What the table holds is the density of states near the Fermi level and work function of 15 films that contain silicon, and every value comes from an LDA calculation run in CP2K 2026.2. For the structures, we used ones already relaxed with PBEsol, a separate method from the one used here.

```
crystal          crystal structure                     film  DOS within 0.2 eV of the Fermi level (states/eV per atom)  work function (eV)
CoSi2(111)                fluorite                   12.3 Å                                                       0.52                 5.2
VCoSi(010)                    Pnma                    7.0 Å                                                       1.28                 5.0
TiNiSi4(11-20)                R-3m                    7.3 Å                                                       0.48                 4.7
ZrTiSi4(010)                  Amm2                    5.4 Å                                                       0.81                 4.7
Ni2SiGe(010)                Pmn2_1                   15.7 Å                                                       0.43                 4.6
NiSi2(111)                fluorite                    6.2 Å                                                       0.43                 4.6
MoSi(001)                    P2_13                    9.7 Å                                                       0.71                 4.6
Ni9Si16Sn2(311)                  –  15 Å, Sn at the surface                                                       0.20                 4.5
TiSiGe(110)                   F222                    8.4 Å                                                       0.57                 4.1
TiMoSi2(100)                  Imm2                    7.7 Å                                                       0.60                 4.1
ZrTiSi2(100)                Pmn2_1                    7.4 Å                                                       0.62                 4.0
TiCoSi(10-10)                P-62m                    5.2 Å                                                       1.24                 3.8
CaSi(100)                     Cmcm                    9.0 Å                                                       0.55                 3.5
Zr2Si(100)                  I4/mcm                   13.1 Å                                                       0.73                 3.1
ZrSi(100)                     Pnma                    6.9 Å                                                       0.55                 3.0
```

As for work function and density of states near the Fermi level, I can't see a clear link between them in these numbers. Here's one grouping: 3 crystals that contain cobalt, with a mean density of states near the Fermi level of 1.01 states/eV per atom, and the others, with a mean of 0.56 states/eV per atom.